Data set on crystals that contain tin, with mean nearest-neighbour distance, formation energy and density

For 14 crystals that contain tin, mean nearest-neighbour distance, formation energy and density were calculated with SevenNet-l3i5 in SevenNet and are given in the table. The mean atomic mass was not calculated but followed from the formula.

```
crystal,structure,mean nearest-neighbour distance (Å),mean atomic mass (u),formation energy (eV/atom),density (g/cm³)
Hf3SnO8,P-4m2,2.050,65.2,-2.99,9.403
BaTi2SnO6,Amm2,1.993,44.8,-2.67,5.526
ScTaSn2O6,Pmm2,2.014,55.9,-2.30,6.547
ZrHfSn2Pb4O12,Amm2,2.155,76.4,-1.94,8.709
CaSn2O5,C2/c,2.030,44.7,-1.93,5.077
TaGeSn2O8,Pmm2,1.998,51.6,-1.74,7.320
Zn3Pt3SnSb,Pmm2,2.700,127.7,-0.28,12.332
Ag3Pt3SnSb,Pmm2,2.764,143.7,-0.16,12.866
Cu3Rh3Sn2,R-3m,2.665,92.1,-0.16,10.029
Cu5AuSn6,P-3m1,2.643,102.2,-0.04,8.490
Si3Ge5Sn2,I-4m2,2.478,68.5,0.04,4.625
Si5Sn3,Pm,2.469,62.1,0.16,3.986
Si2Ge2SnC,Imm2,2.105,55.4,0.20,4.701
Sn9C,I-4,2.574,108.0,0.28,5.756
```

Of the crystals listed, Ag3Pt3SnSb had the largest mean nearest-neighbour distance, 2.764 Å, and BaTi2SnO6 the smallest mean nearest-neighbour distance, 1.993 Å. In most pairs of crystals, the one with the larger mean nearest-neighbour distance also had the higher mean atomic mass. CaSn2O5 and TaGeSn2O8 did not fit the tendency. CaSn2O5 had the larger mean nearest-neighbour distance, 2.030 Å against 1.998 Å, and still the lower mean atomic mass, 44.7 u against 51.6 u.